**Distance to the site's neighbours and change in volume per atom of point defects in crystals that contain mercury**

Below are the distance to the site's neighbours and change in volume per atom of 7 point defects in crystals that contain mercury. They were calculated with UPET, using PET-OMat-S.

```
crystal	crystal structure	defect	mean distance to neighbours (Å)	change in volume (%)
Hg6TeSe2S3	P3m1	16.7% P	2.5638	-0.43
Zn3CdHg2S6	P3m1	B-doped, cell of 36 atoms	2.0130	-1.67
CuAgHgGeTe4	I-4	In-doped, cell of 32 atoms	2.8224	1.00
Zn2HgTe2Se	Cm	Ga-doped, +4.5% biaxial strain in the (10-10) plane, cell of 24 atoms	2.6180	-0.52
Cd3Hg3Se4S2	P3m1	8.33% Sb	2.7456	1.12
Cd2HgTe2Se	P3m1	25% As	2.6755	-3.80
HgZnTe2	P-4m2	25% In	2.8792	4.39
```

Of all entries, the distance to the site's neighbours of HgZnTe2 with 25% In was largest (2.8792 Å), and that of B-doped Zn3CdHg2S6 was smallest (2.0130 Å). Crystals with a larger change in volume per atom mostly had a larger distance to the site's neighbours as well. Hg6TeSe2S3 with 16.7% P was an exception when compared with Cd2HgTe2Se with 25% As. Its change in volume per atom was larger, −0.43 % against −3.80 %, and yet its distance to the site's neighbours was smaller, 2.5638 Å against 2.6755 Å.